Density of states near the Fermi level and maximum atomic spin moment of point defects in crystals that contain cobalt

This table summarizes calculated values of density of states near the Fermi level and maximum atomic spin moment for 6 point defects in crystals that contain cobalt. Each value comes from r2SCAN, as implemented in the unnamed code. The geometries were taken from an earlier relaxation with LDA.

| crystal | crystal structure | defect | DOS within 0.4 eV of the Fermi level (states/eV per atom) | max. spin moment of an atom (μB) |
|---|---|---|---|---|
| FeCoNi | Imm2 | Fe vacancy, cell of 26 atoms | 0.8 | 2.89 |
| Co3Pd | Pmm2 | In-doped, cell of 32 atoms | 0.7 | 2.01 |
| CoNiCu2 | P4mm | Au-doped, −3.6% biaxial strain in the (001) plane, cell of 36 atoms | 0.6 | 1.86 |
| Fe3CoNi8 | P2/m | Ni vacancy (site 5 of 5), cell of 23 atoms | 0.6 | 3.06 |
| Fe3CoB2 | Fmm2 | 8.33% Mn, +1.6% biaxial strain in the (010) plane | 0.6 | 2.45 |
| CoO | R-3m | Ga-doped, cell of 28 atoms | 0.5 | 2.44 |

At one end of the range stands the Ni vacancy in Fe3CoNi8, with a maximum atomic spin moment of 3.06 μB, and at the other Au-doped CoNiCu2, with 1.86 μB. Within this table, the density of states near the Fermi level and the maximum atomic spin moment show no clear relation to each other. Averaged over the 3 crystals that contain iron, the maximum atomic spin moment is 2.80 μB, while the remaining crystals average 2.10 μB.